Table of elastic constant C33, mean nearest-neighbour distance and elastic constant C12 for crystals of space group I4/mmm that contain iridium

This section collects elastic constant C33, mean nearest-neighbour distance and elastic constant C12 for 7 crystals of space group I4/mmm that contain iridium. All values are my own PBEsol results from the unnamed code.

```
crystal   C33 (GPa)  mean nearest-neighbour distance (Å)  C12 (GPa)
NbAl5Ir2        252                                 2.59     111.01
Ta2CuIr         379                                 2.77     237.93
PtRhIr2         518                                 2.71     235.46
V7Ir            369                                 2.54     197.84
TiIr3           508                                 2.71     236.48
Cu2Ir           234                                 2.55     176.01
NiIr2Si6        235                                 2.40     135.72
```

The elastic constant C12 ranges from 111.01 GPa for NbAl5Ir2 to 237.93 GPa for Ta2CuIr. On the whole, the elastic constant C12 rises with the mean nearest-neighbour distance, though not for every pair. NbAl5Ir2 goes against this. Its mean nearest-neighbour distance is larger than that of V7Ir (2.59 Å against 2.54 Å), yet its elastic constant C12 is lower (111.01 GPa against 197.84 GPa).